The table lists 19 point defects in crystals that contain selenium together with their change in volume per atom and maximum gap near the Fermi level. All values were calculated with LDA in CP2K 2026.2.

<table>
<tr><th>crystal</th><th>crystal structure</th><th>defect</th><th>change in volume (%)</th><th>max. gap near the Fermi level (eV)</th></tr>
<tr><td>Zn3SeS2</td><td>P3m1</td><td>12.5% N</td><td>-4.2</td><td>1.5</td></tr>
<tr><td>Zn2SeS</td><td>I-42m</td><td>12.5% P</td><td>0.1</td><td>1.3</td></tr>
<tr><td>Zn5Se2S3</td><td>R3m</td><td>6.67% Ga</td><td>1.4</td><td>1.1</td></tr>
<tr><td>Zn3CdTe2Se2</td><td>Cmm2</td><td>Sb-doped, cell of 32 atoms</td><td>0.7</td><td>1.0</td></tr>
<tr><td>ZnIn2Se4</td><td>I-4</td><td>10% Cd, +0.75% biaxial strain in the (001) plane</td><td>-0.6</td><td>0.9</td></tr>
<tr><td>Zn2TeSe</td><td>P-4m2</td><td>Cd-doped, cell of 32 atoms</td><td>1.4</td><td>0.9</td></tr>
<tr><td>BiSeI</td><td>Pnma</td><td>25% As</td><td>-0.1</td><td>0.6</td></tr>
<tr><td>MgSc2Se4</td><td>I4_1/amd</td><td>Cu-doped, cell of 28 atoms</td><td>-2.4</td><td>0.6</td></tr>
<tr><td>GaSe</td><td>P6_3mc</td><td>4.17% Si</td><td>-0.6</td><td>0.5</td></tr>
<tr><td>Ga2SeS</td><td>R3m</td><td>12.5% Cd</td><td>0.7</td><td>0.5</td></tr>
<tr><td>ZnCdTeSe</td><td>Pmm2</td><td>12.5% Bi</td><td>1.5</td><td>0.4</td></tr>
<tr><td>GeSb2Te2Se2</td><td>R3m</td><td>S-doped, cell of 28 atoms</td><td>-0.6</td><td>0.3</td></tr>
<tr><td>CdAg2SnSe2S2</td><td>Fmm2</td><td>12.5% Zn</td><td>-0.2</td><td>0.3</td></tr>
<tr><td>Sb2TeSeS</td><td>R3m</td><td>P-doped, −1.5% biaxial strain in the (0001) plane, cell of 35 atoms</td><td>-0.4</td><td>0.3</td></tr>
<tr><td>GeSnSe2S2</td><td>Pm</td><td>Bi-doped, cell of 24 atoms</td><td>2.6</td><td>0.3</td></tr>
<tr><td>Ga2Se3</td><td>Cc</td><td>25% Ge</td><td>3.1</td><td>0.3</td></tr>
<tr><td>ZrSnSe3S</td><td>P3m1</td><td>Br-doped, cell of 24 atoms</td><td>0.9</td><td>0.2</td></tr>
<tr><td>BiSbTe2Se</td><td>R3m</td><td>Br-doped, cell of 30 atoms</td><td>0.1</td><td>0.2</td></tr>
<tr><td>Cd3TeSe2</td><td>P3m1</td><td>12.5% P</td><td>-1.4</td><td>0.2</td></tr>
</table>

For Ga2Se3 with 25% Ge the change in volume per atom is 3.1 %, the largest value in the table. For Zn3SeS2 with 12.5% N it is -4.2 %, the smallest value. We look for a trend between the maximum gap near the Fermi level and the change in volume per atom. This table shows none.